**Computed maximum zone-centre phonon frequency without LO shift, minimum optical phonon frequency, mean nearest-neighbour distance and minimum direct gap for crystals of three elements**

Calculations with LDA, carried out in Quantum ESPRESSO, provided the maximum zone-centre phonon frequency without LO shift, minimum optical phonon frequency, mean nearest-neighbour distance and minimum direct gap of the 11 crystals of three elements given in the table.

| crystal | structure | max. phonon at Γ, no LO shift (cm⁻¹) | min. optical phonon at Γ (cm⁻¹) | mean nearest-neighbour distance (Å) | minimum direct gap (eV) |
|---|---|---|---|---|---|
| Ga2BP3 | P3m1 | 728.2 | 75.5 | 2.1397 | 1.0 |
| K4CdP2 | R-3m | 358.2 | 51.9 | 2.8369 | 1.0 |
| TiNiSi | half-Heusler | 351.0 | 311.1 | 2.3690 | 1.2 |
| ScNiSb | half-Heusler | 254.2 | 211.8 | 2.5856 | 1.4 |
| NbRuSb | half-Heusler | 237.9 | 191.8 | 2.6359 | 1.4 |
| TiSi4C5 | R3m | 898.7 | 92.5 | 1.8856 | 1.5 |
| K3NaS2 | Fd-3m | 214.6 | -112.8 | 3.0321 | 1.7 |
| Al3AsP2 | I-4m2 | 442.6 | 103.3 | 2.3720 | 1.7 |
| CuScO2 | P6_3/mmc | 772.1 | 48.7 | 1.8668 | 2.3 |
| KNbO3 | P4mm | 571.4 | -92.4 | 2.0902 | 2.4 |
| CsBiF6 | R-3 | 544.4 | 77.3 | 2.1242 | 3.2 |

Where the mean nearest-neighbour distance is larger, the maximum zone-centre phonon frequency without LO shift is mostly lower. One deviation from the trend is found when K4CdP2 is compared with ScNiSb: with a larger mean nearest-neighbour distance (2.8369 Å against 2.5856 Å), K4CdP2 nevertheless has a maximum zone-centre phonon frequency without LO shift that is higher (358.2 cm⁻¹ against 254.2 cm⁻¹). The mean nearest-neighbour distance is largest for K3NaS2 (3.0321 Å) and smallest for CuScO2 (1.8668 Å).

Negative entries in the phonon frequency table correspond to imaginary frequencies. A structure with such frequencies is not stable in this form.